For this part of the report we calculated the mean nearest-neighbour distance and work function of 9 films with (010) faces using PBEsol in VASP 6.6.1, and the results are collected in the table.

| crystal | crystal structure | film | mean nearest-neighbour distance (Å) | work function (eV) |
|---|---|---|---|---|
| PdPtTe4(010) | P2_1/c | 9.9 Å | 2.68 | 4.499 |
| Hf2SiSn(010) | P2_1/m | 5.9 Å | 2.64 | 4.085 |
| RuTe2(010) | – | 13 Å, Te at the surface | 2.57 | 4.673 |
| SrHfRu4Si4(010) | C2/m | 6.2 Å | 2.47 | 4.260 |
| TaNbP2(010) | Imm2 | 6.6 Å | 2.44 | 4.801 |
| TiAl2CoNi2(010) | Amm2 | 6.2 Å | 2.43 | 4.705 |
| NiAs2(010) | Pnnm | 11.5 Å | 2.31 | 4.879 |
| FeNiB2(010) | Pmn2_1 | 10.2 Å | 1.94 | 4.511 |
| LiTaO3(010) | Cmcm | 11.3 Å | 1.88 | 5.375 |

Looking at the mean nearest-neighbour distance, the two ends are PdPtTe4(010) (2.68 Å) and LiTaO3(010) (1.88 Å). When we compare the work function with the mean nearest-neighbour distance, we see that a larger work function usually comes with a smaller mean nearest-neighbour distance. One case that goes against this is TaNbP2(010) compared with FeNiB2(010). With a work function of 4.801 eV against 4.511 eV, TaNbP2(010) has the larger work function, but its mean nearest-neighbour distance of 2.44 Å is larger than the 1.94 Å of FeNiB2(010). Although PdPtTe4(010) and FeNiB2(010) are very close in work function, at 4.499 eV and 4.511 eV, their mean nearest-neighbour distances of 2.68 Å and 1.94 Å are far apart.